Calculated density and volume per atom of crystals that contain arsenic

Listed here are 12 crystals that contain arsenic with their density and volume per atom, calculated with WC in GPAW 26.7.0. The mean atomic mass follows directly from the formula and was not calculated.

```
crystal,structure,mean atomic mass (u),density (g/cm³),volume per atom (Å³)
Ga3AsN2,Imm2,52.0,5.817,14.8
Ta6As5P,P-62m,124.3,12.202,16.9
NbAs,wurtzite,83.9,7.005,19.9
Ga3SbAs2,I-4m2,80.1,5.358,24.8
CdAs2,I4_122,87.4,5.904,24.6
NbAs,NiAs type,83.9,8.115,17.2
KMgAs,P4/nmm,46.1,2.896,26.4
CaIn2As2,P6_3/mmc,83.9,5.289,26.3
ScPdAs,half-Heusler,75.4,6.737,18.6
Nb6As5P,P-62m,80.3,7.857,17.0
Ga4InAs5,I-4,76.8,5.329,23.9
MgAs4,P2_1/c,64.8,4.667,23.1
```

- The volume per atom ranges from 14.8 Å³ for Ga3AsN2 to 26.4 Å³ for KMgAs.
- The density tends to fall as the volume per atom rises.
- An exception is NbAs (wurtzite). Its volume per atom is larger than that of Ga3AsN2 (19.9 Å³ against 14.8 Å³), but its density is higher: 7.005 g/cm³ against 5.817 g/cm³.
- The atoms of NbAs (wurtzite) are heavier on average than those of Ga3AsN2 (83.9 u and 52.0 u). This explains why NbAs (wurtzite) is the denser crystal even though it has the larger volume per atom.
- Although Ta6As5P and NbAs (NiAs type) have similar volumes per atom, 16.9 Å³ and 17.2 Å³, their densities of 12.202 g/cm³ and 8.115 g/cm³ are clearly different.
- The mean volume per atom is 18.0 Å³ over the 3 crystals that contain niobium and 22.2 Å³ over the remaining ones.